**Point defects in crystals that contain germanium: change in volume per atom and distance to the site's neighbours**

This table covers 10 point defects in crystals that contain germanium. For each of them it gives the change in volume per atom and distance to the site's neighbours. The values come from PET-OMat-S calculations run in UPET.

| crystal | crystal structure | defect | change in volume (%) | mean distance to neighbours (Å) |
|---|---|---|---|---|
| SiGe5N8 | Pm | 10% In | 3.275 | 2.068 |
| Ge | P6_3/mmc | Sb-doped, cell of 32 atoms | 1.923 | 2.673 |
| Ge2TeSe | P3m1 | Bi-doped, cell of 36 atoms | 1.348 | 3.090 |
| GePb | zinc blende | 12.5% Bi | 0.957 | 2.852 |
| Ga5GeSn2 | P3m1 | 5% As | 0.717 | 2.804 |
| Ni2Pt2Si3Ge | P4mm | Co-doped, −2% biaxial strain in the (001) plane, cell of 32 atoms | 0.517 | 2.624 |
| Si2GeN4 | spinel | O-doped, cell of 28 atoms | 0.254 | 1.989 |
| Si7Ge4C | Cm | 12.5% Ga | 0.041 | 2.394 |
| Li2AuGe | F-43m | Ga-doped, cell of 32 atoms | −0.209 | 2.728 |
| Si3Ge | Cm | 2.78% B | −1.766 | 2.100 |

Sorting the crystals by distance to the site's neighbours does not put them in any clear order of change in volume per atom. The distance to the site's neighbours is almost equal for SiGe5N8 with 10% In and Si3Ge with 2.78% B, at 2.068 Å and 2.100 Å. The change in volume per atom is not. It is 3.275 % for SiGe5N8 with 10% In and −1.766 % for Si3Ge with 2.78% B.

The distance to the site's neighbours ranges from 1.989 Å for O-doped Si2GeN4 to 3.090 Å for Bi-doped Ge2TeSe. The mean distance to the site's neighbours is 2.235 Å for the 5 crystals that contain silicon. For the rest it is 2.829 Å.